This table presents the band gap, density and volume per atom of 12 crystals of space group P1. The values were computed with PBE using VASP. The mean atomic mass is obtained from the formula, not from the computational results.

```
crystal           mean atomic mass (u)  band gap (eV)  density (g/cm³)  volume per atom (Å³)
Zn4Ag4SiSnTe6Se4                    96           0.00             5.44                 29.30
Bi3O                               161           0.00             8.56                 31.17
Cu2PbS4                             66           0.00             4.87                 22.51
PbB4                                50           0.00             5.31                 15.66
Si                                  28           0.09             2.30                 20.25
Nb2PdSe5                            86           0.62             3.99                 35.71
In8O11                              58           0.64             6.90                 13.87
Cd2HgSe3                           110           0.67             6.07                 30.21
Ga2In3B3N8                          39           1.22             5.69                 11.46
Mg4Zn3Be5S12                        30           3.38             2.71                 18.49
ScAl3N4                             23           3.54             3.29                 11.46
CaAl2Si6O16                         21           4.53             2.28                 15.08
```

As a rule, those crystals whose band gap is larger have a mean atomic mass that is lower. Not every crystal fits. Cd2HgSe3 has a larger band gap than PbB4 (0.67 eV against 0.00 eV), but a higher mean atomic mass (110 u against 50 u).